None of the numbers in this table were measured. They are the elastic constant C13, longitudinal speed of sound and elastic constant C33 of 6 crystals that contain indium, computed with HSE06 in VASP.

```
crystal     structure  C13 (GPa)  longitudinal speed of sound (km/s)  C33 (GPa)
ScInS2           R-3m       28.7                               4.713     106.73
InP          wurtzite       34.6                               4.928     137.50
Ca2InAgSe4      I-42m       34.9                               3.446      44.76
InCdPS            R3m       39.5                               4.639     116.41
Mg2InAgSe4      I-42m       42.6                               3.968      59.70
In2CdSiAs4      I-42m       46.9                               4.421      85.78
```

There is a general tendency in the table for a higher elastic constant C33 to go along with a higher longitudinal speed of sound. The tendency does not hold everywhere. Compared with ScInS2, InCdPS has a higher elastic constant C33 (116.41 GPa against 106.73 GPa) but a lower longitudinal speed of sound (4.639 km/s against 4.713 km/s). No crystal here exceeds InP in longitudinal speed of sound, which reaches 4.928 km/s, and none falls below Ca2InAgSe4, at 3.446 km/s.